### Calculated elastic constant C44 and elastic constant C11 of crystals that contain cobalt

For 16 crystals that contain cobalt, the elastic constant C44 and elastic constant C11 were calculated with MACE-MPA-0, using MACE, and are given below. The mean atomic mass was obtained from the formula of each crystal, not from the calculations.

| crystal | structure | mean atomic mass (u) | C44 (GPa) | C11 (GPa) |
|---|---|---|---|---|
| CoMo6Se8 | R-3 | 84.4 | 29.65 | 57.90 |
| BaFeCoAs2 | I-4m2 | 80.4 | 40.67 | 143.10 |
| V2CoAu | P4/mmm | 89.4 | 59.94 | 186.77 |
| AlCoCu | I4mm | 49.8 | 112.68 | 188.28 |
| MnCoPd6 | P4/mmm | 94.0 | 87.87 | 197.61 |
| AlCoCu | P3m1 | 49.8 | 58.21 | 213.82 |
| Ti3AlCo4 | Im-3m | 50.8 | 82.00 | 216.41 |
| GdCo2SiGe | I4mm | 75.2 | 88.91 | 217.40 |
| Mn2Co3Pt3 | P-4m2 | 109.0 | 122.85 | 277.77 |
| Co2Cu4Pt | R3m | 81.0 | 50.49 | 278.78 |
| HfCoSi | half-Heusler | 88.5 | 67.72 | 291.39 |
| MnCoNi2 | R3m | 57.8 | 47.65 | 309.12 |
| Ta6Co7 | R-3m | 115.2 | 66.43 | 324.02 |
| TaNb2AlCo8 | R3m | 72.1 | 64.70 | 324.73 |
| NbCo3Ru2 | P3m1 | 78.6 | 56.82 | 329.78 |
| Co8CN | Fm-3m | 49.7 | 86.93 | 390.10 |

The elastic constant C11 ranged from 57.90 GPa for CoMo6Se8 to 390.10 GPa for Co8CN. In this set of crystals, the mean atomic mass gave no clear indication of the elastic constant C11. The mean atomic mass of AlCoCu (I4mm), 49.8 u, was close to that of Co8CN, 49.7 u. Their elastic constants C11 differed clearly, however: 188.28 GPa against 390.10 GPa.